Point defects in crystals that contain indium: maximum shift of a host atom and defect formation energy

PBE+D3(BJ) calculations performed in Quantum ESPRESSO provide the maximum shift of a host atom and defect formation energy of the 12 point defects in crystals that contain indium collected here.

```
crystal      crystal structure                                                                                     defect  max. shift of a host atom (Å)  defect formation energy (eV)
GaIn3Se3S                 P3m1                                           S-on-Se antisite (site 1 of 3), cell of 32 atoms                          0.031                        −0.291
GaIn3Te2Se2               P3m1                                         In-on-Te antisite (next to 3 Ga), cell of 32 atoms                          0.189                         1.908
In4Se3S                   P3m1                                                 Se vacancy (site 2 of 3), cell of 31 atoms                          0.276                         2.240
GaIn3Se4                  P3m1                                                 Se vacancy (site 3 of 4), cell of 31 atoms                          0.283                         2.152
Ga3InTeSe3                P3m1                Ga interstitial, −2.4% biaxial strain in the (0001) plane, cell of 33 atoms                          0.290                         1.311
InSe                     P-6m2  Se-on-In antisite (site 2 of 2), +2% biaxial strain in the (0001) plane, cell of 32 atoms                          0.440                         1.268
GaIn2S4                   P3m1                                                 In vacancy (4-fold site), cell of 27 atoms                          0.495                        −0.820
GaInS2                     R3m                                                           O interstitial, cell of 29 atoms                          0.553                        −0.543
In2BiSb                   P4mm                                                           F interstitial, cell of 33 atoms                          0.717                        −2.197
Ga3InSe3S                 P3m1                                                 Ga vacancy (site 3 of 3), cell of 31 atoms                          0.857                         2.491
Ga2In2TeSe3               P3m1         Ga vacancy (site 2 of 2), −3% biaxial strain in the (0001) plane, cell of 31 atoms                          1.171                         1.734
In2SeS                    P3m1                                                 In vacancy (site 3 of 4), cell of 31 atoms                          1.243                         2.671
```

Maximum shift of a host atom and defect formation energy do not appear to be related in any clear way here. Among these crystals, the In vacancy in In2SeS has the highest defect formation energy (2.671 eV) and the F interstitial in In2BiSb the lowest defect formation energy (−2.197 eV). Only neutral defects are treated, and their energies assume that atoms are exchanged with the pure elements.